# Crystals of space group Immm that contain carbon, calculated lattice parameter a, lattice parameter b, minimum optical phonon frequency and bulk modulus

For 10 crystals of space group Immm that contain carbon, the table lists lattice parameter a, lattice parameter b, minimum optical phonon frequency and bulk modulus as calculated at the PET-OMat-S level in UPET.

```
crystal  a (Å)  b (Å)  min. optical phonon at Γ (cm⁻¹)  bulk modulus (GPa)
V3CN2    2.928   4.10                           129.43                 294
Cr3CN2   2.917   4.11                            41.47                 175
Ti3CN2   3.028   4.27                           236.44                 255
Mg3NiC4  3.356   4.33                           151.28                 120
Ta2VC3   3.112   4.40                            86.97                 295
Ta3NiC4  3.194   4.45                            93.39                 295
Ta4WC5   3.154   4.46                            52.96                 334
HfTi2C3  3.148   4.46                           199.52                 245
Hf3CN2   3.237   4.57                           128.28                 248
Zr3CN2   3.280   4.63                           174.53                 233
```

Of all entries, Zr3CN2 shows the largest lattice parameter b (4.63 Å) and V3CN2 the smallest (4.10 Å). Crystals with a larger lattice parameter b mostly have a larger lattice parameter a as well.

Ta4WC5 goes against this. Its lattice parameter b is larger than that of Mg3NiC4 (4.46 Å against 4.33 Å), yet its lattice parameter a is smaller (3.154 Å against 3.356 Å). In the series Ti3CN2 4.27 Å, Zr3CN2 4.63 Å, Hf3CN2 4.57 Å, the lattice parameter b goes up at some steps and down at others.